Computed distance to the site's neighbours, density of states near the Fermi level and change in volume per atom for point defects in crystals that contain gold

The distance to the site's neighbours, density of states near the Fermi level and change in volume per atom in this table came from PBEsol calculations run in Quantum ESPRESSO 7.5, one for each of the 11 point defects in crystals that contain gold.

| crystal | crystal structure | defect | mean distance to neighbours (Å) | DOS within 0.4 eV of the Fermi level (states/eV per atom) | change in volume (%) |
|---|---|---|---|---|---|
| CuAu3 | P4/mmm | Co-doped, cell of 32 atoms | 2.72 | 0.390 | -0.043 |
| AuPt | R-3m | Ni-doped, cell of 32 atoms | 2.78 | 0.726 | -0.714 |
| Ta3Au | Pm-3n | 25% Zn | 2.79 | 0.847 | -0.588 |
| In2Au | antifluorite | 25% Ag | 2.83 | 0.326 | 0.561 |
| TiAu4 | I4/m | 25% V | 2.84 | 0.558 | -0.249 |
| Ga2InAu2 | P6_3/mmc | 8.33% Cd | 2.84 | 0.324 | 0.630 |
| ScAuSi | P-6m2 | 25% Ti | 2.92 | 0.349 | -2.697 |
| Au | fcc | 6.25% Ca | 2.93 | 0.300 | 2.291 |
| Ti3Au | Pm-3n | 4.17% Hf | 2.97 | 1.083 | 1.011 |
| Cd3Au | Cu3Au type | Ga-doped, cell of 32 atoms | 3.03 | 0.279 | 1.083 |
| Mg2Au3 | P-3m1 | 25% Pb | 3.13 | 0.332 | 3.588 |

For change in volume per atom, the range ran from -2.697 % for ScAuSi with 25% Ti up to 3.588 % for Mg2Au3 with 25% Pb. As a tendency rather than a strict rule, the crystals with the larger distances to the site's neighbours also had the larger changes in volume per atom. Take ScAuSi with 25% Ti and Co-doped CuAu3. ScAuSi with 25% Ti had a larger distance to the site's neighbours (2.92 Å vs. 2.72 Å) but a smaller change in volume per atom (-2.697 % vs. -0.043 %), which went against the trend. With almost equal distances to the site's neighbours (2.92 Å for ScAuSi with 25% Ti, 2.93 Å for Au with 6.25% Ca), the two still differed clearly in change in volume per atom, -2.697 % against 2.291 %.